For 11 point defects in crystals that contain nitrogen, the maximum gap near the Fermi level and maximum atomic spin moment come from calculations with PBEsol in Quantum ESPRESSO. The table collects them. These calculations start from structures relaxed with a different method, PBE.

```
crystal   crystal structure                                                                  defect  max. gap near the Fermi level (eV)  max. spin moment of an atom (μB)
V3Sb3N8                  R3                                              Ge-doped, cell of 28 atoms                                0.98                               0.1
Si3Ge3N8                 Pm                                                                 12.5% C                                1.67                               0.4
Ge2SiN4                  Pm                              Ge vacancy (site 1 of 4), cell of 41 atoms                                2.07                               0.6
ScAlN2                P-4m2                                            Al vacancy, cell of 31 atoms                                2.37                               0.4
AlN                wurtzite                                        N interstitial, cell of 37 atoms                                1.94                               0.3
Si2N2O               Cmc2_1                                                                  25% Bi                                2.89                               0.2
Al3InN4               P-43m                                              Cd-doped, cell of 32 atoms                                2.04                               0.1
MgSiN2                 P3m1                                               C-doped, cell of 36 atoms                                0.39                               0.3
Si3N4                 I-43d                                             N vacancy, cell of 27 atoms                                1.78                               0.0
Na3BN2               P2_1/c                                              Hg-doped, cell of 24 atoms                                0.95                               0.4
Y3InN4                 R-3m  In vacancy, +1.2% biaxial strain in the (0001) plane, cell of 31 atoms                                1.08                               0.1
```

Across these crystals, the maximum gap near the Fermi level says little about the maximum atomic spin moment.